Crystals that contain nitrogen: computed band gap, volume per atom and density

The following band gap, volume per atom and density of 19 crystals that contain nitrogen were calculated with VASP at the LAK level.

| crystal | band gap (eV) | volume per atom (Å³) | density (g/cm³) |
|---|---|---|---|
| ScAl2Ga3N6 (P31m) | 3.5 | 11.753 | 4.6 |
| ScN (zinc blende) | 2.9 | 14.942 | 3.3 |
| Sc2Ga2InN5 (R-3m) | 2.3 | 11.120 | 6.2 |
| Sc2Al2InN5 (R-3m) | 2.0 | 10.599 | 5.2 |
| YScGaN3 (Imm2) | 1.6 | 12.262 | 5.5 |
| ScN (P6_3/mmc) | 1.1 | 13.808 | 3.5 |
| NaGeNO (R3m) | 0.8 | 17.715 | 2.9 |
| Ca3GeN (Pm-3m) | 0.0 | 22.468 | 3.1 |
| MgAgN (half-Heusler) | 0.0 | 14.199 | 5.7 |
| TaNb2VN4 (Pmm2) | 0.0 | 10.586 | 9.3 |
| Al3SbN4 (P-43m) | 0.0 | 12.494 | 4.3 |
| Ta2Nb3C2N3 (Amm2) | 0.0 | 11.529 | 10.2 |
| NbVN2 (Pmm2) | 0.0 | 10.140 | 7.0 |
| Ga2PN (P4/mmm) | 0.0 | 13.639 | 5.6 |
| VN (zinc blende) | 0.0 | 11.109 | 4.9 |
| ZrN (rock salt) | 0.0 | 12.394 | 7.0 |
| HfTiNb2N4 (P2/m) | 0.0 | 10.938 | 8.9 |
| Ti2CdN2 (P4mm) | 0.0 | 17.271 | 4.5 |
| Ti3AlN (Pm-3m) | 0.0 | 14.314 | 4.3 |

Crystals with a higher density mostly have a smaller volume per atom, though not without exception. Compare ZrN with Sc2Al2InN5: the density is 7.0 g/cm³ against 5.2 g/cm³, while the volume per atom is 12.394 Å³ against 10.599 Å³, so the volume per atom of ZrN is larger despite its higher density. ZrN is denser than Sc2Al2InN5 although it has the larger volume per atom. Its atoms are heavier on average, 52.62 u against 32.87 u, and since density is mean atomic mass divided by volume per atom, this accounts for the difference.